# Computed density, elastic constant C13, elastic constant C12 and shear modulus for a set of crystals of space group P4/mmm

This table gives density, elastic constant C13, elastic constant C12 and shear modulus for 8 crystals of space group P4/mmm. The values are not measured. They were calculated with PBEsol, using the unnamed code. Calculations of this kind do not show whether all of these crystals can be made. Some of them exist only on paper.

| crystal | density (g/cm³) | C13 (GPa) | C12 (GPa) | shear modulus (GPa) |
|---|---|---|---|---|
| MgZr2IN3 | 5.9 | 30.33 | 124.40 | 57 |
| InCuSn2 | 7.8 | 59.24 | 63.52 | 7 |
| Ba3ZrHf2O9 | 7.7 | 82.60 | 82.59 | 103 |
| Ba2GaSbO6 | 7.1 | 87.77 | 91.35 | 96 |
| ZrNbN2 | 7.9 | 120.60 | 277.45 | 160 |
| TiRuPb2O6 | 9.1 | 125.62 | 174.97 | 80 |
| Ta4WMo5 | 14.3 | 164.45 | 160.96 | 105 |
| NbCu6Mo | 9.3 | 180.54 | 81.32 | 58 |

The density is highest for Ta4WMo5, at 14.3 g/cm³, and lowest for MgZr2IN3, at 5.9 g/cm³. Crystals with a higher elastic constant C13 mostly have a higher density as well. This is a tendency, not a strict rule. Ba2GaSbO6 and InCuSn2 do not follow this tendency. Ba2GaSbO6 has the higher elastic constant C13 (87.77 GPa against 59.24 GPa), but its density is lower (7.1 g/cm³ against 7.8 g/cm³). Split the table in two groups. The 3 crystals that contain zirconium have a mean density of 7.2 g/cm³, and all others have a mean of 9.5 g/cm³.